Formation energy, volume per atom and density calculated for crystals of space group Pmmm

We calculated the formation energy, volume per atom and density of 9 crystals of space group Pmmm with PBEsol in the unnamed code. The table gives the values. Whether all of these crystals can be made was not settled by these calculations. Some of them exist only on paper.

| crystal | formation energy (eV/atom) | volume per atom (Å³) | density (g/cm³) |
|---|---|---|---|
| Co2Cu2AgAuSn2 | 0.08 | 14.525 | 11.2 |
| MnFe3Ni2Pt2 | -0.06 | 12.370 | 12.2 |
| Ta4Si3Ge | -0.25 | 15.648 | 11.7 |
| HfTa3Si4 | -0.36 | 15.759 | 11.0 |
| NiAgPd4Sn2 | -0.36 | 15.502 | 11.1 |
| Ta3MoC4 | -0.49 | 10.756 | 13.3 |
| Ti3NbN4 | -1.74 | 9.620 | 6.3 |
| Sc3AlN4 | -1.81 | 10.513 | 4.3 |
| Mg3ZnO4 | -2.42 | 9.445 | 4.4 |

- The highest formation energy in the table was found for Co2Cu2AgAuSn2 (0.08 eV/atom), the lowest formation energy for Mg3ZnO4 (-2.42 eV/atom).
- A higher formation energy tended to go with a larger volume per atom in this set.
- Comparing Co2Cu2AgAuSn2 with HfTa3Si4 went against the tendency: the formation energy of Co2Cu2AgAuSn2 was higher (0.08 eV/atom against -0.36 eV/atom), yet its volume per atom was smaller (14.525 Å³ against 15.759 Å³).
- Likewise, NiAgPd4Sn2 had a volume per atom of 15.502 Å³ while MnFe3Ni2Pt2 had one of 12.370 Å³, which was smaller, even though MnFe3Ni2Pt2 had the higher formation energy (-0.06 eV/atom against -0.36 eV/atom).